HSE06 calculations in the unnamed plane-wave code gave the minimum direct gap, maximum zone-centre phonon frequency without LO shift, volume per atom and minimum optical phonon frequency listed here for 7 crystals of three elements.

| crystal | structure | minimum direct gap (eV) | max. phonon at Γ, no LO shift (cm⁻¹) | volume per atom (Å³) | min. optical phonon at Γ (cm⁻¹) |
|---|---|---|---|---|---|
| AlAgTe2 | I-42d | 2.1 | 317 | 30.8 | 34 |
| AlAuTe2 | I-42d | 1.2 | 316 | 30.0 | 24 |
| CaCuAs | P6_3/mmc | 1.2 | 249 | 20.1 | 82 |
| W2SO5 | P4mm | 1.8 | 1087 | 19.2 | -51 |
| CuBSe2 | I-42d | 2.4 | 610 | 17.0 | 75 |
| AlCuO2 | P6_3/mmc | 4.0 | 870 | 10.0 | 71 |
| AlWO4 | C2/m | 2.4 | 909 | 9.8 | 160 |

Where the volume per atom was larger, the minimum direct gap was mostly smaller. Against this tendency, AlAgTe2 had a larger volume per atom than CaCuAs (30.8 Å³ and 20.1 Å³) but a larger minimum direct gap (2.1 eV and 1.2 eV). Averaged over the 3 crystals that contain oxygen, the minimum direct gap was 2.7 eV. For the rest it was 1.7 eV. In the table of phonon frequencies, a negative entry marked an imaginary frequency, which showed that the structure was not stable in this form.